This brief covers 6 crystals that contain silver. Their mean nearest-neighbour distance and maximum atomic spin moment were calculated with PBEsol, run in the unnamed plane-wave code. Mean atomic masses are given for reference and follow from the formulae.

```
crystal            mean atomic mass (u)  mean nearest-neighbour distance (Å)  max. spin moment of an atom (μB)
NiCuAg (P3m1)                        77                                2.519                              0.20
TiAlNiAg (P4mm)                      60                                2.564                              0.26
CoCuAg2 (Heusler)                    85                                2.623                              1.61
Co2CuAg (Cm)                         72                                2.463                              1.66
Rb4FeAgF8 (C2/m)                     47                                2.267                              3.70
Eu6InAg (P-6m2)                     142                                3.397                              7.05
```

Values of mean nearest-neighbour distance range from 2.267 Å for Rb4FeAgF8 to 3.397 Å for Eu6InAg. On the whole, the mean atomic mass rises with the mean nearest-neighbour distance. Compare TiAlNiAg with NiCuAg: the mean nearest-neighbour distance is 2.564 Å against 2.519 Å, so larger for TiAlNiAg, while the mean atomic mass of TiAlNiAg is lower, 60 u against 77 u.